In the following table I have gathered the lattice parameter a and band gap of 15 crystals of space group P3m1 that contain sulfur, which were obtained from AM05 calculations carried out in VASP 6.6.1. However, such calculations say nothing about whether all of these crystals can be made, and some exist only as theoretical structures.

```
crystal     a (Å)  band gap (eV)
Mg6TeSeS4    4.14          1.271
Zn3Se2S      3.93          1.407
Cd6SeS5      4.17          0.825
Cd3Se2S      4.26          0.629
CoPd3Te2S2   3.80          0.000
Pb3TeSeS     4.36          0.422
AlAgS2       3.50          1.837
InAuS2       4.11          0.000
Hg3Se2S      4.30          0.000
Ge3TeSeS     3.96          0.405
Zn2SeS       3.89          1.548
NaLiSO       4.03          0.311
CsLiSO       4.80          1.026
CdHgSeS      4.25          0.000
CdPb2SeS2    4.12          0.600
```

For these crystals, the band gap and the lattice parameter a vary without any clear connection to each other. When only one element is changed down a group, as in Zn3Se2S 1.407 eV, Cd3Se2S 0.629 eV, Hg3Se2S 0.000 eV, the band gap goes down at every step.